This entry collects formation energy, Debye temperature and shear modulus of 15 crystals that contain platinum. We calculated everything with r2SCAN, using the unnamed plane-wave code.

```
crystal       structure  formation energy (eV/atom)  elastic Debye temperature (K)  shear modulus (GPa)
CoPtBr6             R-3                      -0.519                         208.18                20.54
PdPt3Se8            R-3                      -0.221                         222.45                29.68
NbPt3        Cu3Au type                      -0.555                         278.66                77.55
AgPtW2             Pmm2                       0.267                         294.66                86.21
PtWGe2          Heusler                       0.251                         297.26                69.60
Sc4Pd3PtSb4       P-43m                      -1.193                         314.87                52.93
Ta8Ni3Pt           P422                      -0.310                         338.69               103.40
Ti2Pt2SiGe        P-4m2                      -1.022                         357.39                72.37
Ti2CrPt         Heusler                      -0.523                         390.01                79.81
MnCo5Pt2         I4/mmm                      -0.181                         399.34                95.41
Ti4Ni3PtGe4       P-43m                      -0.792                         443.72                84.79
Co3Ni2Pt       I4_1/amd                      -0.070                         446.14               107.96
Mn4Co3Pt         P4/mmm                      -0.287                         462.03               103.10
Ti2Co3PtIr2        C2/m                      -0.446                         480.36               158.70
Ni3PtSi4             Pm                      -0.526                         481.73                90.48
```

- In most cases the crystal with the higher Debye temperature also has the higher shear modulus.
- Compare Ti2Pt2SiGe with AgPtW2: Debye temperature is 357.39 K and 294.66 K, shear modulus is 72.37 GPa and 86.21 GPa. So Ti2Pt2SiGe has the higher Debye temperature but the lower shear modulus.
- The shear modulus of Ti2Co3PtIr2 is highest in the table at 158.70 GPa, while that of CoPtBr6 is lowest at 20.54 GPa.
- Ti2Co3PtIr2 and Ni3PtSi4 have nearly the same Debye temperature (480.36 K and 481.73 K) but clearly different shear moduli: 158.70 GPa and 90.48 GPa.